For 16 crystals that contain bismuth, formation energy, minimum direct gap and effective hole mass were calculated with PBEsol, using the unnamed code.

```
crystal          structure  formation energy (eV/atom)  minimum direct gap (eV)  hole mass (mₑ)
AuBiS2               P-6m2                      -0.149                      1.4            0.45
NaBiS2               P-6m2                      -0.446                      1.7            0.74
Bi2SeCl2O            P-4m2                      -0.669                      1.4            0.64
LaNiBi        half-Heusler                      -0.704                      0.8            0.18
Ba3Na3BiP2             P-6                      -0.780                      0.5            0.22
Sr2Ca2Bi2O            Imm2                      -1.539                      0.9            0.18
NbPb2BiO6             Amm2                      -1.664                      1.8            0.62
Li2VBiO6                R3                      -1.766                      1.2            1.48
Li2NbBiO6               R3                      -1.878                      1.7            2.10
YBiSbBrO4           I4/mmm                      -2.094                      1.5            0.97
Li4TaV2BiO12            R3                      -2.144                      1.6            1.61
NbBiO4              Cmc2_1                      -2.162                      2.8            1.46
NbBiO4                Pnna                      -2.171                      3.1            2.25
NaTi2BiO6               R3                      -2.498                      2.8            2.18
Sc2TaBiO8              I-4                      -2.596                      1.6            1.78
LaAl2BiO6         P4_2/mcm                      -2.769                      3.0            1.03
```

Where the effective hole mass is larger, the minimum direct gap is usually larger too. Li2VBiO6 does not fit this trend. Its effective hole mass is larger than that of NbPb2BiO6 (1.48 mₑ against 0.62 mₑ), yet its minimum direct gap is smaller (1.2 eV against 1.8 eV). Split by whether they contain oxygen, the crystals give mean minimum direct gap values of 1.9 eV (12 crystals) and 1.1 eV (the rest). With almost equal effective hole mass (1.48 mₑ and 1.46 mₑ), Li2VBiO6 and NbBiO4 (Cmc2_1) still differ in minimum direct gap, at 1.2 eV and 2.8 eV.